Table: substitution energy and density of states near the Fermi level of gold-doped crystals

This table covers 11 gold-doped crystals. It shows substitution energy and density of states near the Fermi level. These were computed with PBE, using VASP.

```
crystal     crystal structure                      defect  substitution energy (eV)  DOS within 0.4 eV of the Fermi level (states/eV per atom)
Co4NiSi10                C2/m  Au-doped, cell of 30 atoms                       2.2                                                        0.2
Co3Ni2Si10               C2/m  Au-doped, cell of 30 atoms                       2.1                                                        0.2
Ni5Pt3Si8                  Pm  Au-doped, cell of 32 atoms                       1.6                                                        0.3
PdPt5Si3                   C2  Au-doped, cell of 36 atoms                       1.2                                                        0.3
PtIr7                    C2/m  Au-doped, cell of 32 atoms                       1.1                                                        1.1
Al3Pd2                  P-3m1  Au-doped, cell of 30 atoms                       0.8                                                        0.2
PdPb2                  I4/mcm  Au-doped, cell of 24 atoms                       0.4                                                        0.5
Pd3Ru3Re2                C2/m  Au-doped, cell of 32 atoms                       0.4                                                        1.1
Pt                        fcc  Au-doped, cell of 27 atoms                       0.3                                                        1.5
ZnAgPt2                P4/mmm  Au-doped, cell of 32 atoms                       0.0                                                        0.4
MnZn                CsCl type  Au-doped, cell of 32 atoms                      -0.2                                                        0.6
```

Substitution energy and density of states near the Fermi level tend to move in opposite directions. Where the substitution energy is higher, the density of states near the Fermi level is usually lower. Au-doped PtIr7 and Au-doped ZnAgPt2 are one exception. The substitution energy of Au-doped PtIr7 is higher (1.1 eV against 0.0 eV). But its density of states near the Fermi level is higher (1.1 states/eV per atom against 0.4 states/eV per atom). Au-doped Ni5Pt3Si8 and Au-doped Al3Pd2 are another exception. The substitution energy of Au-doped Ni5Pt3Si8 is higher, 1.6 eV against 0.8 eV. Yet its density of states near the Fermi level is higher: 0.3 states/eV per atom against 0.2 states/eV per atom. Au-doped Co4NiSi10 has the highest substitution energy, at 2.2 eV. Au-doped MnZn has the lowest, at -0.2 eV. Split the table in two. The 3 crystals that contain nickel have a mean substitution energy of 2.0 eV. The rest have a mean of 0.5 eV.

All defects here are neutral. The energies refer to exchanging atoms with the pure elements.